Results for crystals that contain gold: band gaps

For 9 crystals that contain gold, the band gaps were calculated with HSE06 using VASP, and the results are given below. The crystal structures had been relaxed with PBE before these calculations. Mean atomic masses were taken from the formulas and did not come from the calculations.

\begin{tabular}{lrr}
\hline
crystal & band gap (eV) & mean atomic mass (u) \\
\hline
Li3AuO3 (P4\_2/mnm) & 3.49 & 38.0 \\
Na2YAuBr6 (Fm-3m) & 2.88 & 81.1 \\
Na2YAuI6 (Fm-3m) & 2.22 & 109.3 \\
TaNbAu2S6 (Pmc2\_1) & 0.91 & 86.0 \\
K2Au2I3Br3 (Fmm2) & 0.91 & 109.3 \\
K2Au2I3F3 (Fmm2) & 0.78 & 91.0 \\
ScAuGe (half-Heusler) & 0.47 & 104.9 \\
Au2P (cubic Laves) & 0.00 & 141.6 \\
AuBiTe2 (P3m1) & 0.00 & 165.3 \\
\hline
\end{tabular}

Mean atomic mass and band gap tended to move in opposite directions: where the mean atomic mass was higher, the band gap was mostly smaller. Na2YAuI6 was an exception when compared with K2Au2I3F3. Its mean atomic mass was higher, 109.3 u against 91.0 u, and yet its band gap was larger, 2.22 eV against 0.78 eV.